We calculated the formation energy and bulk modulus of 10 crystals of space group P1 with PET-OMAD-S, running the calculations in UPET 0.3.1. The table gathers the results.

\begin{tabular}{lrr}
\hline
crystal & formation energy (eV/atom) & bulk modulus (GPa) \\
\hline
Al5InAs3P3 & -0.44 & 72.07 \\
Ta3Nb3P2N4 & -0.94 & 255.88 \\
GeSnBi2Te5 & -0.16 & 30.98 \\
AlGaInSb3 & -0.10 & 45.46 \\
ZnCd3HgTe5 & -0.33 & 41.56 \\
HfTa2Nb2C5 & -0.76 & 277.65 \\
YAlGaN3 & -1.22 & 161.19 \\
Zn4Si2GeSnN8 & -0.54 & 176.88 \\
Mg2ZnCdTe4 & -0.60 & 38.28 \\
Al2GaIn3P6 & -0.35 & 72.79 \\
\hline
\end{tabular}

Scanning the bulk modulus column, you will find the largest value for HfTa2Nb2C5, at 277.65 GPa, and the smallest for GeSnBi2Te5, at 30.98 GPa. In this table, formation energy and bulk modulus tend to pull against each other, with a higher formation energy in most cases pairing with a lower bulk modulus. Al2GaIn3P6 and Mg2ZnCdTe4 run against this tendency. Al2GaIn3P6 has the higher formation energy of the two (-0.35 eV/atom and -0.60 eV/atom), while its bulk modulus is higher (72.79 GPa and 38.28 GPa). If we take only the crystals that contain nitrogen, there are 3 of them, and their mean bulk modulus is 197.98 GPa. The remaining ones come to 82.68 GPa.